**Results for crystals that contain oxygen: minimum direct gap and formation energy**

For 16 crystals that contain oxygen, we calculated the minimum direct gap and formation energy with PBE, using Quantum ESPRESSO. The results are collected in the table. You do not need a calculation for the mean atomic mass: it is determined by the formula alone.

| crystal | structure | minimum direct gap (eV) | mean atomic mass (u) | formation energy (eV/atom) |
|---|---|---|---|---|
| SrCaHf2O6 | I-42m | 4.3 | 58.1 | -3.36 |
| La2LuAlO6 | Cm | 3.4 | 57.6 | -3.24 |
| BaCaTi2O6 | Pmm2 | 2.7 | 36.9 | -3.10 |
| YAlO3 | P3m1 | 2.9 | 32.8 | -2.98 |
| ZrSi3O8 | P3m1 | 4.5 | 25.3 | -2.85 |
| Ba3AlPO7 | P6_3mc | 3.4 | 48.5 | -2.76 |
| RbZr2InO6 | I-42m | 1.7 | 47.9 | -2.53 |
| CsLiTa2O6 | Fm-3m | 2.1 | 59.8 | -2.43 |
| BaAl2SnO6 | Imm2 | 1.0 | 40.6 | -2.33 |
| RbSrLaTeO6 | F-43m | 2.9 | 53.6 | -2.12 |
| TaNbH2O6 | R-3 | 2.7 | 37.2 | -1.91 |
| Mg2Zn3O5 | I-4m2 | 1.6 | 32.5 | -1.89 |
| Sr2BiAsO6 | I4/m | 2.4 | 55.5 | -1.89 |
| Rb6AlTlO6 | Cm | 1.4 | 60.0 | -1.45 |
| NaBiO3 | R-3 | 1.2 | 56.0 | -1.15 |
| RbTlBi2O4 | C2 | 2.1 | 96.5 | -1.13 |

Crystals with a larger minimum direct gap tend to have a lower formation energy. RbTlBi2O4 and BaAl2SnO6 go against this tendency. The minimum direct gap is 2.1 eV for RbTlBi2O4 and 1.0 eV for BaAl2SnO6, so it is larger for RbTlBi2O4, but the formation energy of RbTlBi2O4 is higher: -1.13 eV/atom compared with -2.33 eV/atom. Comparing TaNbH2O6 with RbZr2InO6 gives another case of this kind. Of the two, TaNbH2O6 has the larger minimum direct gap (2.7 eV, compared with 1.7 eV), yet its formation energy (-1.91 eV/atom) is higher than that of RbZr2InO6 (-2.53 eV/atom).

Whether all of these crystals can be made is not something these calculations can show. Some exist only as computed structures.